## Computed gap between filled and empty levels and maximum atomic spin moment of point defects in crystals that contain aluminium

This file holds gap between filled and empty levels and maximum atomic spin moment for 7 point defects in crystals that contain aluminium. The values come from HSE06+D3(BJ) calculations run in the unnamed plane-wave code. Structure relaxation was done with PBE prior to the calculations listed here.

| crystal | crystal structure | defect | gap between filled and empty levels (eV) | max. spin moment of an atom (μB) |
|---|---|---|---|---|
| AlGa2N3 | P6_3mc | Al vacancy, cell of 47 atoms | 1.29 | 0.62 |
| Al6As3P2N | P31m | Er-doped, cell of 36 atoms | 1.28 | 2.98 |
| Al2O3 | C2/m | F interstitial, cell of 31 atoms | 0.62 | 0.46 |
| TaNbAl2N4O2 | P1 | Al vacancy (site 1 of 2), cell of 29 atoms | 0.57 | 0.58 |
| AlGa2InO6 | Cm | Zn-doped, cell of 30 atoms | 0.49 | 0.44 |
| AlGaCu2O4 | P-3m1 | Cu vacancy, cell of 31 atoms | 0.00 | 0.23 |
| AlInO3 | P6_3/mmc | Mg-doped, cell of 30 atoms | 0.00 | 0.17 |

In most cases, the maximum atomic spin moment is larger where the gap between filled and empty levels is larger. This is a tendency, not a rule. One exception is the Al vacancy in AlGa2N3. It has a larger gap between filled and empty levels than Er-doped Al6As3P2N (1.29 eV against 1.28 eV), but its maximum atomic spin moment is smaller (0.62 μB against 2.98 μB). Compare the Al vacancy in AlGa2N3 (gap between filled and empty levels 1.29 eV, maximum atomic spin moment 0.62 μB) with Er-doped Al6As3P2N (gap between filled and empty levels 1.28 eV, maximum atomic spin moment 2.98 μB). The gap between filled and empty levels is close, the maximum atomic spin moment is clearly different. 3 crystals in the table contain nitrogen. Their mean gap between filled and empty levels is 1.05 eV, against 0.28 eV for the rest.